## Computed Drude plasma energy and density of states near the Fermi level of selected crystals that contain germanium

The table below gives the Drude plasma energy and density of states near the Fermi level of 9 crystals that contain germanium, all calculated with PBE in VASP.

\begin{tabular}{lrrr}
\hline
crystal & structure & Drude plasma energy (eV) & DOS within 0.2 eV of the Fermi level (states/eV per atom) \\
\hline
LaCo2Ge2 & I4/mmm & 3.7 & 0.927 \\
LaAl2Ge2 & P-3m1 & 4.3 & 0.375 \\
CoNiGe & P3m1 & 3.9 & 0.765 \\
HfNbGe2 & R-3m & 3.8 & 0.579 \\
NiPdGe & P3m1 & 5.1 & 0.507 \\
TiMoGe & R3m & 4.5 & 0.956 \\
CoPdGe & P3m1 & 4.4 & 0.876 \\
LaNi2Ge2 & I4/mmm & 4.4 & 0.802 \\
TaNbGe2 & R-3m & 4.8 & 0.678 \\
\hline
\end{tabular}

Of the crystals listed, NiPdGe has the highest Drude plasma energy, at 5.1 eV, and LaCo2Ge2 the lowest, at 3.7 eV. Sorting the crystals by Drude plasma energy leaves the density of states near the Fermi level without any clear pattern.